The density of states near the Fermi level and formation energy in this table rest on calculations with PBE in SIESTA and cover 8 crystals that contain hafnium. The mean atomic mass does not come from the calculations. It follows from the formula.

```
crystal	DOS within 0.2 eV of the Fermi level (states/eV per atom)	mean atomic mass (u)	formation energy (eV/atom)
HfTi2 (C2/m)	1.1	91.41	0.0317
ZrHfNb2W2 (Imm2)	1.0	137.20	-0.0457
Hf3MoSi4 (Pm)	0.5	92.97	-0.6415
Hf2TiC3 (P-3m1)	0.1	73.48	-0.9636
HfTaNbN3 (Imm2)	0.3	82.39	-1.4101
ZrHf2Nb2N5 (Imm2)	0.4	70.41	-1.6566
ZrHf3N4 (R-3m)	0.3	85.34	-1.9256
Zr2HfN3 (P-3m1)	0.3	67.16	-1.9748
```

As a rule, the mean atomic mass is higher where the formation energy is higher, with some exceptions. Compared with ZrHf3N4, Hf2TiC3 has a higher formation energy (-0.9636 eV/atom against -1.9256 eV/atom) and still a mean atomic mass that is lower (73.48 u against 85.34 u). Averaged over the 4 crystals that contain nitrogen, the formation energy is -1.7418 eV/atom. The remaining crystals average -0.4048 eV/atom.